**Table of minimum optical phonon frequency, maximum zone-centre phonon frequency without LO shift and density for crystals of four elements**

Calculations with PBEsol in VASP 6.6.1 yield the minimum optical phonon frequency, maximum zone-centre phonon frequency without LO shift and density for 12 crystals of four elements. These values make up the table.

```
crystal     structure  min. optical phonon at Γ (cm⁻¹)  max. phonon at Γ, no LO shift (cm⁻¹)  density (g/cm³)
ZnCdSn2O4      P4/mmm                             −284                                284.98            7.188
Li3GaPbTe4      P-43m                               26                                320.84            4.899
ZnAg2SnS4       I-42m                               45                                328.87            4.928
AlGa2Sb2P       I-4m2                               53                                351.91            4.730
NbAlCoIr         P4mm                              138                                353.03           11.405
Na2Li2TeO        R-3m                             −262                                439.73            2.785
LiZnAlF6         P312                              144                                562.68            3.913
LiGeBS4           I-4                              114                                670.19            2.773
AlIn2SbN2        Imm2                               66                                670.96            5.975
La2YAlO6         P3m1                             −202                                674.98            6.004
YAlGa2N4        P-42m                              165                                685.89            5.124
TaW2CN2         P-6m2                              123                                702.17           15.764
```

Among these crystals, TaW2CN2 reaches the highest density. The crystal with the lowest density is LiGeBS4. Within this set, knowing the density of a crystal says little about its maximum zone-centre phonon frequency without LO shift.

The 4 crystals that contain lithium have a mean density of 3.593 g/cm³. The others average 7.640 g/cm³. The density hardly separates Na2Li2TeO (2.785 g/cm³) from LiGeBS4 (2.773 g/cm³). The maximum zone-centre phonon frequency without LO shift does, with 439.73 cm⁻¹ against 670.19 cm⁻¹.

Some frequencies in the table are given as negative values. These values represent imaginary frequencies. They show that the structure is not stable in its present form.